**Distance to the site's neighbours and substitution energy for a set of tin-doped crystals**

We calculated distance to the site's neighbours and substitution energy for 16 tin-doped crystals. The method was PBEsol, and the program was VASP 6.6.1.

```
crystal    crystal structure                                                                 defect  mean distance to neighbours (Å)  substitution energy (eV)
GaIn3P4                 Amm2   Sn-doped, −0.75% biaxial strain in the (001) plane, cell of 32 atoms                           2.5986                      1.22
Na3Sb                   Cmcm  Sn-doped, −1.2% biaxial strain in the (11-20) plane, cell of 32 atoms                           3.2837                      1.45
TiTaAl6                 Cmmm                                             Sn-doped, cell of 32 atoms                           2.8728                      0.81
Ti4AlGa3                Pmmm                                             Sn-doped, cell of 32 atoms                           2.8460                      0.54
MgO                rock salt                                             Sn-doped, cell of 32 atoms                           2.3127                      6.06
Ti3CN2                 P-3m1                                             Sn-doped, cell of 24 atoms                           2.1942                      6.52
AgP2                  P2_1/c                                             Sn-doped, cell of 24 atoms                           2.6576                      0.74
ScInN2                  Pmm2                                             Sn-doped, cell of 24 atoms                           2.2499                      0.84
Ca2Mg3In                R-3m                                             Sn-doped, cell of 24 atoms                           3.0667                     -1.01
GaCuO2              P6_3/mmc                                             Sn-doped, cell of 32 atoms                           2.0984                      2.42
Li2TaNbO6                 R3                                             Sn-doped, cell of 40 atoms                           2.0801                      6.70
LiGa2Ir              Heusler                                             Sn-doped, cell of 32 atoms                           2.6842                      0.62
Sc2Si2O7               Fd-3m                                             Sn-doped, cell of 44 atoms                           2.0962                      6.99
GaAlP2                  P3m1                                             Sn-doped, cell of 36 atoms                           2.5712                      2.83
GdPtBi          half-Heusler                                             Sn-doped, cell of 24 atoms                           2.8262                     -0.10
Al2GaSb3                Imm2                                             Sn-doped, cell of 30 atoms                           2.6296                      0.83
```

For the distance to the site's neighbours, Sn-doped Li2TaNbO6 marks the low end of the table and Sn-doped Na3Sb the high end. Crystals with a higher substitution energy mostly have a smaller distance to the site's neighbours. One exception involves Sn-doped Na3Sb and Sn-doped AgP2. Of the two, Sn-doped Na3Sb has the higher substitution energy, 1.45 eV to 0.74 eV. Its distance to the site's neighbours, at 3.2837 Å, is larger than the 2.6576 Å of Sn-doped AgP2. The mean distance to the site's neighbours is 2.1468 Å among the 4 crystals that contain oxygen. It is 2.7067 Å among the others.

The defect energies refer to the pure elements as the source and sink of atoms. The defects carry no charge.